## The formation energy and minimum direct gap of crystals that contain scandium

For 12 crystals that contain scandium I calculated the formation energy and minimum direct gap with PBEsol, using the unnamed code, and the following table sets out the results. The column with the mean atomic mass needs no calculation, since the formula already fixes it.

| crystal | formation energy (eV/atom) | minimum direct gap (eV) | mean atomic mass (u) |
|---|---|---|---|
| ScAlN2 (P-6m2) | −1.506 | 1.8 | 25.0 |
| SrSc2TiO6 (Pmc2_1) | −3.225 | 2.4 | 32.1 |
| Sc3Al2InN6 (C2/m) | −1.314 | 0.8 | 32.3 |
| Sc2Ga2InN5 (C2/m) | −0.798 | 2.0 | 41.4 |
| Sc2AlIn2N5 (R3m) | −0.937 | 2.2 | 41.7 |
| Sc4In3N7 (C2/m) | −1.081 | 0.9 | 44.5 |
| LuScNb2O8 (I-4m2) | −3.017 | 3.6 | 44.5 |
| LaScO3 (R-3c) | −3.584 | 4.1 | 46.4 |
| ScTaO4 (Cmmm) | −3.213 | 2.6 | 48.3 |
| ScTaO4 (P2/c) | −3.263 | 4.1 | 48.3 |
| ScHfTaO6 (P4_2nm) | −3.330 | 3.5 | 55.6 |
| ScPb2SbO6 (Amm2) | −1.850 | 1.1 | 67.7 |

As a rough rule, the higher the formation energy, the smaller the minimum direct gap, with some exceptions. I would point to Sc2Ga2InN5 and Sc3Al2InN6 as a case that goes against this. Although Sc2Ga2InN5 has the higher formation energy (−0.798 eV/atom, compared with −1.314 eV/atom), its minimum direct gap (2.0 eV) is larger than that of Sc3Al2InN6 (0.8 eV).

Here is another case that does not fit. Compared with ScPb2SbO6, Sc2AlIn2N5 has the higher formation energy, −0.937 eV/atom against −1.850 eV/atom, and still its minimum direct gap is larger: 2.2 eV as opposed to 1.1 eV. I would single out ScTaO4 (Cmmm) and ScTaO4 (P2/c): close in formation energy (−3.213 eV/atom, −3.263 eV/atom), clearly apart in minimum direct gap (2.6 eV, 4.1 eV). Splitting the table into the 7 crystals that contain oxygen and the rest, I find mean values of formation energy of −3.069 eV/atom and −1.127 eV/atom.